Crystals of space group P-4m2: band gaps

The 8 crystals of space group P-4m2 in the table come with their band gaps. These are LDA results from PySCF 2.15.1. All calculations start from structures relaxed with PBEsol. Note on the mass column: these values come from the formulas, not from the calculations.

```
crystal     band gap (eV)  mean atomic mass (u)
Si2GeC               0.00                 35.20
HgCdTe2              0.00                142.05
Al2CuAg2Ir           0.00                 87.58
ZnCdSe2              0.58                 83.93
LaNbO4               1.30                 49.30
Al4AsP3              1.35                 34.47
YNbO4                1.59                 40.97
ScNbO4               1.75                 33.64
```

On the whole, the mean atomic mass is lower in crystals whose band gap is larger. Compare ZnCdSe2 (band gap 0.58 eV, mean atomic mass 83.93 u) with Si2GeC (band gap 0.00 eV, mean atomic mass 35.20 u). Here the crystal with the larger band gap has the higher mean atomic mass. The mean band gap is 1.55 eV for the 3 crystals that contain niobium. It is 0.39 eV for all other entries. Along ScNbO4 1.75 eV, YNbO4 1.59 eV, LaNbO4 1.30 eV, every step down the group gives a lower value of band gap. LDA usually underestimates band gaps relative to measurements.